### Sheets that contain tellurium and their calculated mean nearest-neighbour distance, energy above the bulk and layer spacing

The following table gives the calculated mean nearest-neighbour distance, energy above the bulk and layer spacing for each of 14 sheets that contain tellurium. All values were obtained with PET-OMat-S+D3(BJ) in UPET.

| crystal | form | mean nearest-neighbour distance (Å) | energy above the bulk (J/m²) | layer spacing (Å) |
|---|---|---|---|---|
| BiSb3Te3Se3 | 3 layers | 2.9316 | 0.40 | 9.7725 |
| Sc2BiSbTe6 | 2 layers | 2.9266 | 0.57 | 10.0686 |
| Sb4Te3Se2S | 3 layers | 2.8809 | 0.43 | 9.7011 |
| ScSbTe2Se | 2 layers | 2.8794 | 0.41 | 9.9026 |
| InSb3Te3Se3 | 2 layers | 2.8561 | 0.41 | 9.5829 |
| MoTe4Br | 2 layers | 2.7535 | 0.41 | 6.3821 |
| WMoTe4 | 2 layers | 2.7193 | 0.60 | 6.8854 |
| GaInTe2 | 2 layers | 2.6990 | 0.32 | 8.4971 |
| AlTe | 2 layers | 2.6073 | 0.27 | 7.5978 |
| WMoTe3S | 3 layers | 2.5644 | 0.59 | 6.7882 |
| MoTeS | 4 layers | 2.5158 | 0.70 | 6.3877 |
| AsPTeSe2 | 2 layers | 2.5052 | 0.55 | 6.6751 |
| Ga4Te2SeS | 3 layers | 2.4740 | 0.30 | 8.0845 |
| Mo2TeS3 | 2 layers | 2.4501 | 0.55 | 6.4299 |

The mean nearest-neighbour distance is largest for BiSb3Te3Se3, which reaches 2.9316 Å, and smallest for Mo2TeS3, which has 2.4501 Å. A general tendency may be observed here: the larger the mean nearest-neighbour distance, the larger, as a rule, the layer spacing. The tendency does not hold in every case. Compare MoTe4Br and Ga4Te2SeS: the former has the larger mean nearest-neighbour distance (2.7535 Å against 2.4740 Å), but its layer spacing is smaller (6.3821 Å against 8.0845 Å).